The following table gives mean nearest-neighbour distance, maximum atomic spin moment and band gap for 7 crystals that contain oxygen. The values were obtained from PBE+D3(BJ) calculations performed with VASP 6.6.1.

| crystal | structure | mean nearest-neighbour distance (Å) | max. spin moment of an atom (μB) | band gap (eV) |
|---|---|---|---|---|
| Sr2CoBr2O2 | I4/mmm | 2.4458 | 2.1 | 0.0 |
| ScVSe2O2 | P-6m2 | 2.3645 | 0.4 | 0.0 |
| VClO | Pmmn | 2.0813 | 1.9 | 0.0 |
| VOF | Pmmn | 1.9650 | 1.9 | 0.0 |
| MnO2 | P-3m1 | 1.9152 | 2.9 | 0.9 |
| FeNiO4 | R-3m | 1.8853 | 1.8 | 0.0 |
| FeCoO4 | P2/m | 1.8750 | 2.0 | 0.0 |

No clear relation between band gap and mean nearest-neighbour distance is evident in this table. In terms of mean nearest-neighbour distance, Sr2CoBr2O2 (2.4458 Å) and FeCoO4 (1.8750 Å) mark the two ends of the range.

It is known that PBE+D3(BJ) generally underestimates band gaps relative to measurement.